## Calculated lattice parameter a and lattice parameter b of crystals of space group Pmmm that contain iridium

For 7 crystals of space group Pmmm that contain iridium we compute the lattice parameter a and lattice parameter b with LDA in GPAW. The table gives the values.

```json
[
  {"crystal": "CoNiIrMo", "a (Å)": 3.61, "b (Å)": 3.60},
  {"crystal": "TiCoNiIr", "a (Å)": 3.59, "b (Å)": 3.63},
  {"crystal": "NbCoNiIr", "a (Å)": 3.64, "b (Å)": 3.65},
  {"crystal": "TaCoNiIr", "a (Å)": 3.64, "b (Å)": 3.65},
  {"crystal": "NbCoIrRu", "a (Å)": 3.73, "b (Å)": 3.74},
  {"crystal": "TaCoIrRu", "a (Å)": 3.74, "b (Å)": 3.74},
  {"crystal": "Al5Ir", "a (Å)": 2.85, "b (Å)": 3.77}
]
```

Comparing the lattice parameter a with the lattice parameter b, we see no consistent pattern. Averaging over the 4 crystals that contain nickel, we obtain a lattice parameter b of 3.63 Å. The remaining crystals average 3.75 Å.